# Surface energy and mean nearest-neighbour distance of films with (010) faces

Calculations with MACE-MPA-0+D3(BJ) in MACE 0.3.16 gave the surface energy and mean nearest-neighbour distance of the 10 films with (010) faces listed here.

```
crystal          crystal structure    film  surface energy (J/m²)  mean nearest-neighbour distance (Å)
K3Na2Cl5(010)                 Immm   9.1 Å                    0.2                                2.943
Cd4Te2SeS(010)                  Cm   4.4 Å                    0.3                                2.598
CaCl2(010)                    Pnnm  16.0 Å                    0.4                                2.701
Ga3SbAs2(010)                   Cc   7.1 Å                    0.7                                2.466
Al3GaSbAs3(010)                 Cm  10.2 Å                    0.8                                2.458
YTaO4(010)                    P2/c   5.5 Å                    0.8                                1.954
InS(010)                      Pnnm  10.7 Å                    0.8                                2.584
SiGeO4(010)                   Cmmm   9.2 Å                    1.5                                1.812
IrAs2(010)                  P2_1/c   9.1 Å                    1.8                                2.416
TaNO(010)                   P2_1/c   5.1 Å                    3.2                                1.910
```

- The highest surface energy was calculated for TaNO(010), at 3.2 J/m², and the lowest surface energy for K3Na2Cl5(010), at 0.2 J/m².
- The crystals with the larger mean nearest-neighbour distance generally had the lower surface energy.
- The tendency did not hold for CaCl2(010) and Cd4Te2SeS(010). With a larger mean nearest-neighbour distance (2.701 Å against 2.598 Å), CaCl2(010) nevertheless had the higher surface energy of the two (0.4 J/m² against 0.3 J/m²).
- A mean surface energy of 1.8 J/m² was found for the 3 crystals that contain oxygen, compared with 0.7 J/m² for the remainder.